A look at point defects in crystals that contain carbon through their substitution energy, distance to the site's neighbours, change in volume per atom and density of states near the Fermi level

For 12 point defects in crystals that contain carbon, we calculated the substitution energy, distance to the site's neighbours, change in volume per atom and density of states near the Fermi level with PBE, using VASP 6.6.1. The results are collected in the table that follows.

| crystal | crystal structure | defect | substitution energy (eV) | mean distance to neighbours (Å) | change in volume (%) | DOS within 0.4 eV of the Fermi level (states/eV per atom) |
|---|---|---|---|---|---|---|
| TaC | rock salt | O-doped, cell of 32 atoms | -2.256 | 2.39 | 0.5 | 0.306 |
| SiC | Cm | B-doped, cell of 30 atoms | -1.918 | 1.91 | 1.1 | 0.076 |
| Hf5C2N3 | R-3m | O-doped, cell of 30 atoms | -1.569 | 2.38 | 0.2 | 0.244 |
| TiAl3C3 | P6_3/mmc | N-doped, cell of 42 atoms | -1.330 | 1.93 | -0.1 | 0.233 |
| TiMoC | P3m1 | N-doped, cell of 27 atoms | -1.268 | 2.11 | -0.3 | 0.570 |
| TaVC | P3m1 | N-doped, cell of 27 atoms | -1.140 | 2.11 | -0.4 | 0.487 |
| YB2C2 | P4/mbm | Sc-doped, cell of 40 atoms | 0.525 | 2.67 | -1.2 | 0.176 |
| Si3GeC2 | Cmc2_1 | P-doped, cell of 24 atoms | 0.886 | 2.24 | 5.7 | 0.184 |
| Si3Ge2Sn2C3 | P3m1 | P-doped, cell of 30 atoms | 0.929 | 1.86 | -2.8 | 0.194 |
| HfC | rock salt | Sc-doped, cell of 32 atoms | 1.097 | 2.34 | 0.0 | 0.154 |
| Si3C | P3m1 | Al-doped, cell of 32 atoms | 1.407 | 2.33 | 5.7 | 0.137 |
| HfTaNbC3 | I4mm | W-doped, cell of 30 atoms | 1.584 | 2.24 | -0.6 | 0.329 |

Knowing the substitution energy of a crystal here tells us little about its change in volume per atom. These defects carry no charge, and their energies are calculated for atoms exchanged with the pure elements.